### Computed density, maximum zone-centre phonon frequency without LO shift and mean nearest-neighbour distance of crystals that contain phosphorus

For 8 crystals that contain phosphorus, I calculated the density, maximum zone-centre phonon frequency without LO shift and mean nearest-neighbour distance with PET-OMat-S, using UPET. The values are collected below.

\begin{tabular}{lrrrr}
\hline
crystal & structure & density (g/cm³) & max. phonon at Γ, no LO shift (cm⁻¹) & mean nearest-neighbour distance (Å) \\
\hline
TaNb2P3 & Amm2 & 7.893 & 379.58 & 2.5478 \\
YAlAsP & R3m & 3.433 & 331.41 & 2.5417 \\
KGe2BiP4 & I-4 & 4.281 & 377.87 & 2.4855 \\
TaCrMo2P4 & Pmm2 & 7.952 & 420.94 & 2.4296 \\
Mn2CoAuP2 & Pmn2\_1 & 8.856 & 413.98 & 2.2947 \\
B3SbAsP & Cm & 4.970 & 751.59 & 2.0363 \\
CdP2O6 & P-31m & 4.940 & 871.51 & 1.7889 \\
LiCuPO4 & R-3 & 3.419 & 1146.55 & 1.6673 \\
\hline
\end{tabular}

The mean nearest-neighbour distance and the maximum zone-centre phonon frequency without LO shift broadly move in opposite directions. Crystals with a larger mean nearest-neighbour distance mostly have a lower maximum zone-centre phonon frequency without LO shift. This does not hold for TaNb2P3 and YAlAsP. Although the mean nearest-neighbour distance of TaNb2P3 is larger (2.5478 Å compared with 2.5417 Å), its maximum zone-centre phonon frequency without LO shift is higher (379.58 cm⁻¹ compared with 331.41 cm⁻¹). The maximum zone-centre phonon frequency without LO shift ranges from 331.41 cm⁻¹ for YAlAsP to 1146.55 cm⁻¹ for LiCuPO4.